### Calculated distance to the site's neighbours, substitution energy and change in volume per atom of germanium-doped crystals

The entries of the following table give the distance to the site's neighbours, substitution energy and change in volume per atom of 13 germanium-doped crystals, as computed with PBEsol in Quantum ESPRESSO.

```
crystal     crystal structure                                                               defect  mean distance to neighbours (Å)  substitution energy (eV)  change in volume (%)
Al5BN6                     R3                                           Ge-doped, cell of 48 atoms                            2.009                      3.15                 3.397
TaMoCN                    R3m                                           Ge-doped, cell of 28 atoms                            2.502                      2.79                 4.324
AlInS3                    R32                                           Ge-doped, cell of 30 atoms                            2.537                      2.52                 1.259
GaN               zinc blende                                           Ge-doped, cell of 32 atoms                            1.901                      2.03                 1.021
SrZn2P2                 P-3m1                                           Ge-doped, cell of 30 atoms                            2.487                      1.59                 0.752
GaInAsP                   R3m                                           Ge-doped, cell of 32 atoms                            2.429                      1.00                -0.067
Be2AlGaIr4               R-3m                                           Ge-doped, cell of 32 atoms                            2.501                      0.92                 0.209
YRu2Si2                I4/mmm                                           Ge-doped, cell of 25 atoms                            2.438                      0.64                 0.622
CaFe2As2               I4/mmm                                           Ge-doped, cell of 25 atoms                            2.309                      0.41                 0.020
AlRu                     R-3m  Ge-doped, −1.5% biaxial strain in the (111) plane, cell of 32 atoms                            2.534                      0.26                 0.028
Ba3SrSi8                  R32                                           Ge-doped, cell of 24 atoms                            2.494                     -0.14                 0.575
Ti3Al                P6_3/mmc                                           Ge-doped, cell of 24 atoms                            2.807                     -0.76                -0.745
ScBS3                   I-4m2                                           Ge-doped, cell of 25 atoms                            2.332                     -1.12                 3.396
```

The distance to the site's neighbours and the change in volume per atom do not appear to be related in any consistent way for these crystals. At 2.807 Å, the distance to the site's neighbours of Ge-doped Ti3Al is largest among these crystals, and at 1.901 Å, that of Ge-doped GaN is smallest. Defect energies are stated for neutral defects, with atoms exchanged with the pure elements.